## Band gap and mean nearest-neighbour distance of crystals of space group P6_3mc

For 13 crystals of space group P6_3mc, the band gap and mean nearest-neighbour distance were computed at the rev-vdW-DF2 level in VASP 6.6.1 and are listed here.

```
crystal,band gap (eV),mean nearest-neighbour distance (Å)
PbCl2,2.9,2.92
In2CuS4,0.0,2.42
Si4GeC3,0.0,1.96
ReSeS,0.0,2.45
PbS2,0.0,2.73
GaInSe2,0.3,2.58
Ag2IBr,1.0,2.79
SbTeCl,0.9,2.95
PbBr2,2.4,3.06
ZnIn2S4,0.1,2.46
PbI2,2.1,3.25
VTe2,0.0,2.69
TiSe2,0.0,2.55
```

- As a tendency, a larger mean nearest-neighbour distance went with a larger band gap in this table.
- PbS2 and ZnIn2S4 went against the tendency. The mean nearest-neighbour distance was larger for PbS2 (2.73 Å) than for ZnIn2S4 (2.46 Å), while the band gap of PbS2 (0.0 eV) was smaller than that of ZnIn2S4 (0.1 eV).
- With almost equal mean nearest-neighbour distances (2.92 Å and 2.95 Å), PbCl2 and SbTeCl still came out with clearly different band gaps, 2.9 eV and 0.9 eV.
- In the series PbCl2 2.9 eV, PbBr2 2.4 eV, PbI2 2.1 eV, where one element moved down its group, the band gap decreased at every step.
- Taking only the 4 crystals that contain lead gave a mean band gap of 1.9 eV. The other crystals averaged 0.3 eV.